The table below lists the bulk modulus and Poisson's ratio of 8 crystals of space group Pmmm, which we calculate with MACE-MPA-0 in MACE 0.3.16.

\begin{tabular}{lrr}
\hline
crystal & bulk modulus (GPa) & Poisson's ratio \\
\hline
Ni3Pd & 188.88 & 0.320 \\
FeCoNiPt & 206.18 & 0.304 \\
MnFe2Ni7Ru2 & 206.64 & 0.280 \\
MnNiPdPt & 172.26 & 0.315 \\
Ni7Cu4PdSn4 & 142.13 & 0.319 \\
CoNiPt2 & 230.25 & 0.315 \\
Hf2AlPt & 139.90 & 0.342 \\
Hf4TiSiGeSnO16 & 199.56 & 0.284 \\
\hline
\end{tabular}

- Of all crystals in the table, CoNiPt2 has the highest bulk modulus (230.25 GPa) and Hf2AlPt the lowest (139.90 GPa).
- Crystals with a higher Poisson's ratio mostly have a lower bulk modulus.
- The tendency does not hold for CoNiPt2 and Hf4TiSiGeSnO16. With 0.315 against 0.284, CoNiPt2 has the higher Poisson's ratio, yet its bulk modulus (230.25 GPa) is higher than that of Hf4TiSiGeSnO16 (199.56 GPa).
- Ni3Pd and Ni7Cu4PdSn4 have nearly the same Poisson's ratio (0.320 and 0.319), but clearly different bulk moduli (188.88 GPa and 142.13 GPa).
- The 3 crystals that contain palladium have a mean bulk modulus of 167.76 GPa, the others one of 196.51 GPa.